For 10 films that contain antimony, the band gap and ionisation energy were calculated with LDA using CP2K 2026.2. The results are tabulated below. Structures used here came from an earlier relaxation with PBE.

```
crystal,crystal structure,film,band gap (eV),ionisation energy (eV)
In5Sb3As2(100),I-4m2,6.9 Å,0.21,4.8
Al3Ga3Bi2SbAs3(010),Cm,19.2 Å,0.30,4.5
Na3Sb(10-10),P6_3/mmc,4.6 Å,0.41,3.0
Al3In3Sb2AsP3(10-10),P31m,12.6 Å,0.62,4.8
Al2In3Sb3As2(100),Imm2,8.9 Å,0.64,4.8
In5Sb2As2P(11-20),R3m,8.9 Å,0.71,5.0
AlGa2Sb2As(010),–,"9 Å, As at the surface",0.72,4.8
BiSbTe2S(010),C2/m,8.4 Å,0.83,5.1
BiSb3Te4Se2(010),Cm,8.4 Å,0.89,5.3
Al3SbAsP(11-20),P3m1,8.2 Å,0.92,5.3
```

Of the crystals in the table, Al3SbAsP(11-20) had the largest band gap (0.92 eV) and In5Sb3As2(100) the smallest band gap (0.21 eV). A higher ionisation energy tended to go with a larger band gap in this table. Against this tendency, the band gap of In5Sb3As2(100) (0.21 eV) was smaller than that of Na3Sb(10-10) (0.41 eV), even though In5Sb3As2(100) had the higher ionisation energy (4.8 eV against 3.0 eV).